The table lists the density of states near the Fermi level, distance to the site's neighbours and change in volume per atom of 7 point defects in crystals that contain aluminium. All values were calculated with SCAN in VASP.

| crystal | crystal structure | defect | DOS within 0.4 eV of the Fermi level (states/eV per atom) | mean distance to neighbours (Å) | change in volume (%) |
|---|---|---|---|---|---|
| Al2Cu | antifluorite | 25% Co | 0.36 | 2.40 | -1.03 |
| MnAl6 | Cmcm | Co-doped, cell of 28 atoms | 0.29 | 2.53 | -0.51 |
| Ta5Al2C3 | R-3m | 25% Ge | 0.28 | 2.91 | -0.33 |
| AlNi | Cmmm | 25% Mn, +1.6% biaxial strain in the (110) plane | 0.33 | 2.49 | 0.14 |
| Al3Cu5 | C2/m | Zn-doped, cell of 24 atoms | 0.27 | 2.63 | 0.64 |
| Ta2Al5Ag | P4/mmm | Hg-doped, cell of 32 atoms | 0.54 | 2.89 | 0.97 |
| Li3Al2 | R-3m | Pb-doped, cell of 35 atoms | 0.17 | 3.01 | 1.80 |

By change in volume per atom, Pb-doped Li3Al2 comes out on top with 1.80 % and Al2Cu with 25% Co at the bottom with -1.03 %. On the whole, the change in volume per atom and the distance to the site's neighbours rise together, though not in every case. Compare Zn-doped Al3Cu5 and Ta5Al2C3 with 25% Ge. The change in volume per atom is 0.64 % for Zn-doped Al3Cu5 and -0.33 % for Ta5Al2C3 with 25% Ge, so Zn-doped Al3Cu5 has the larger change in volume per atom. Still, its distance to the site's neighbours of 2.63 Å is smaller than the 2.91 Å of Ta5Al2C3 with 25% Ge.